**Computed minimum optical phonon frequency and electronic permittivity for a set of crystals that contain strontium**

The table contains 18 crystals that contain strontium. For each crystal it shows the minimum optical phonon frequency and electronic permittivity, calculated with r2SCAN in the unnamed plane-wave code.

| crystal | min. optical phonon at Γ (cm⁻¹) | electronic relative permittivity |
|---|---|---|
| Sr3Ta2O8 (R-3m) | -102 | 3.33 |
| BaSrO4 (Cmmm) | -90 | 3.24 |
| Ba2SrTi3O9 (Pm) | -56 | 5.37 |
| SrTiO3 (Amm2) | -33 | 5.50 |
| SrHfO3 (R-3c) | -32 | 4.08 |
| SrCl2 (Pnnm) | 43 | 2.50 |
| SrCu2O2 (I4_1/amd) | 57 | 5.56 |
| KSrCO3F (P-6m2) | 65 | 2.25 |
| BaSrO2 (R-3m) | 77 | 3.74 |
| BaSrTe2 (R-3m) | 78 | 5.34 |
| SrBi2O6 (P-31m) | 84 | 4.05 |
| BaSr3O4 (Pm-3m) | 87 | 3.62 |
| Sr2Li2SeSF2 (P4mm) | 89 | 3.65 |
| SrCa2As2 (P-3m1) | 98 | 6.43 |
| BaSrTi2O6 (Cm) | 103 | 5.37 |
| SrHfO3 (R-3) | 116 | 3.63 |
| SrPtTeO6 (P312) | 126 | 4.06 |
| SrTiO3 (R-3) | 135 | 4.29 |

The electronic permittivity is highest for SrCa2As2, at 6.43, and lowest for KSrCO3F, at 2.25. The electronic permittivity does not follow the minimum optical phonon frequency in any clear way for these crystals. The 4 crystals that contain titanium have a mean electronic permittivity of 5.13. The mean for the other crystals is 3.96. A reminder on reading the phonon table: negative entries are not real negative frequencies but imaginary ones. Where they appear, the structure is not stable in this form.